The lattice parameter a and density of states near the Fermi level of crystals of space group P4/mmm that contain copper

For 9 crystals of space group P4/mmm that contain copper, the lattice parameter a and density of states near the Fermi level were calculated with PW91, using VASP. The table collects the results.

| crystal | a (Å) | DOS within 0.2 eV of the Fermi level (states/eV per atom) |
|---|---|---|
| CuW | 2.63 | 0.77 |
| Nb2CuRu | 3.01 | 0.84 |
| Al2CuRu | 3.07 | 0.31 |
| Ti2CuRu | 3.09 | 0.99 |
| NiCuHg2 | 3.13 | 0.51 |
| BeNiCu2 | 3.44 | 0.28 |
| ZnNiCu2 | 3.61 | 0.29 |
| NiCu2Hg | 3.80 | 0.33 |
| CaCuO2 | 3.88 | 0.18 |

There is a tendency for the lattice parameter a to be smaller in crystals whose density of states near the Fermi level is higher. Ti2CuRu and CuW go against the tendency. With 0.99 states/eV per atom against 0.77 states/eV per atom, the density of states near the Fermi level of Ti2CuRu is higher, while its lattice parameter a, 3.09 Å, is larger than that of CuW, 2.63 Å. CaCuO2 has the largest lattice parameter a in the table, 3.88 Å, and CuW has the smallest, at 2.63 Å. A mean lattice parameter a of 3.50 Å holds for the 4 crystals that contain nickel, against 3.14 Å for the rest.